The following table contains calculated values of the ionisation energy, electron affinity and band gap for 9 films that contain silicon. The calculations were carried out in GPAW with PBE0@PBE. Relaxation of the crystal structures had been carried out with PBEsol in advance.

```
crystal,crystal structure,film,ionisation energy (eV),electron affinity (eV),band gap (eV)
SiO2(0001),P3_221,9.1 Å,10.1,3.74,6.395
SnSiO4(100),Pmn2_1,7.4 Å,8.2,5.25,2.983
SiS2(110),I-42d,7.6 Å,7.9,3.70,4.153
HfSiO4(110),F-43m,11.7 Å,7.2,3.80,3.395
SiTe2(110),I-42d,20.0 Å,6.2,4.00,2.174
Si3Ge2(110),C2/m,"7.7 Å, H-capped",5.6,2.75,2.804
KAgSiO3(001),C2/c,10.0 Å,5.4,1.14,4.296
Si2Ge3Sn(100),I-4m2,"4.1 Å, H-capped",5.4,2.57,2.854
SiGe(110),zinc blende,"5.9 Å, H-capped",5.4,2.58,2.821
```

The smallest electron affinity is obtained for KAgSiO3(001), with 1.14 eV, and the largest for SnSiO4(100), with 5.25 eV. As a rule, the crystals with the larger electron affinity are also those with the higher ionisation energy. SiTe2(110) and SiO2(0001) run against this tendency. Although SiTe2(110) has the larger electron affinity (4.00 eV, compared with 3.74 eV for SiO2(0001)), its ionisation energy of 6.2 eV is lower than the 10.1 eV of SiO2(0001).